Calculated formation energy, density, lattice parameter a and elastic constant C11 for a set of crystals of space group P3m1

Tabulated are calculated formation energy, density, lattice parameter a and elastic constant C11 (SevenNet-l3i5+D3(BJ), SevenNet) for 13 crystals of space group P3m1.

| crystal | formation energy (eV/atom) | density (g/cm³) | a (Å) | C11 (GPa) |
|---|---|---|---|---|
| HgPb2I6 | -0.7937 | 6.414 | 4.45 | 19 |
| Pb2I3Br | -0.9686 | 5.997 | 4.53 | 23 |
| Ga4TeSeS2 | -0.5330 | 4.596 | 3.75 | 60 |
| ZnHgS2 | -0.5037 | 6.061 | 3.97 | 83 |
| LaAgSeO | -1.6753 | 6.138 | 4.17 | 89 |
| Zr2Se3S | -1.3947 | 5.203 | 3.72 | 101 |
| HfSnSe3S | -0.9391 | 6.383 | 3.74 | 104 |
| GaInP2 | -0.2557 | 4.492 | 4.00 | 105 |
| TiSnSe3S | -0.7773 | 5.345 | 3.65 | 106 |
| Zr2SeS3 | -1.5441 | 4.331 | 3.67 | 110 |
| Sn3SeS5 | -0.5063 | 4.741 | 3.69 | 110 |
| GaAlN2 | -1.0742 | 4.734 | 3.15 | 344 |
| Si5PbC6 | 0.1056 | 5.089 | 3.15 | 354 |

Elastic constant C11 and lattice parameter a tend to move in opposite directions across the table. The trend does not hold for LaAgSeO and Ga4TeSeS2: with a higher elastic constant C11 (89 GPa against 60 GPa), LaAgSeO has a larger lattice parameter a (4.17 Å against 3.75 Å). The elastic constant C11 ranges from 19 GPa for HgPb2I6 to 354 GPa for Si5PbC6.